## Computed band gaps for crystals of space group P-4m2 that contain sulfur

This table collects calculated band gaps for 6 crystals of space group P-4m2 that contain sulfur, obtained with HSE03 in VASP. The crystal structures had been relaxed beforehand with a different method, PBEsol. Unlike the other columns, the mean atomic mass is not calculated but taken from the formula.

| crystal | mean atomic mass (u) | band gap (eV) |
|---|---|---|
| Hg2SeS | 128.05 | 0.00 |
| Cd2SeS | 83.96 | 1.61 |
| Zn2SeS | 60.45 | 2.62 |
| BeSnS2 | 47.96 | 0.00 |
| Mg2SeS | 39.91 | 3.63 |
| ZnBeS2 | 34.63 | 3.86 |

In the series Zn2SeS 2.62 eV, Cd2SeS 1.61 eV, Hg2SeS 0.00 eV, the band gap falls at each step down the group. Most crystals with a higher mean atomic mass show a smaller band gap. An exception appears when Cd2SeS is compared with BeSnS2. With a mean atomic mass of 83.96 u against 47.96 u, Cd2SeS has the higher mean atomic mass, while its band gap (1.61 eV) is larger than that of BeSnS2 (0.00 eV).